Below are the formation energy and volume per atom of 11 crystals of four elements. All values come from r2SCAN calculations run in the unnamed code.

```
crystal      structure  formation energy (eV/atom)  volume per atom (Å³)
TiNbV2O8          Cmmm                       -2.88                  10.5
ZrHfSi2O8        I-4m2                       -3.44                  10.9
KGe2BiO6         I-42m                       -1.57                  10.9
Sr2CaRu3O9      P4/mmm                       -2.00                  12.1
YSc2AlO6         P-6m2                       -3.49                  12.3
K2NaAlF6         Fm-3m                       -3.47                  13.2
Sr4TaRhO8         C2/m                       -2.83                  14.2
La2Ti3AuSi4      P-4m2                       -0.73                  19.7
Zn5TeSe3S         Imm2                       -0.79                  23.2
LiSbSeS             Pm                       -0.73                  23.6
Mg2Zn5Te6S         R3m                       -0.71                  28.6
```

There is a positive tendency: where the formation energy is higher, the volume per atom is usually larger. Compare KGe2BiO6 and K2NaAlF6: the formation energy is -1.57 eV/atom for KGe2BiO6 and -3.47 eV/atom for K2NaAlF6, so KGe2BiO6 has the higher formation energy. Its volume per atom is nevertheless smaller, at 10.9 Å³ against 13.2 Å³. Mg2Zn5Te6S shows the largest volume per atom in the table (28.6 Å³). The smallest volume per atom belongs to TiNbV2O8 (10.5 Å³). These calculations do not establish that every crystal listed can be made. Some are known only on paper.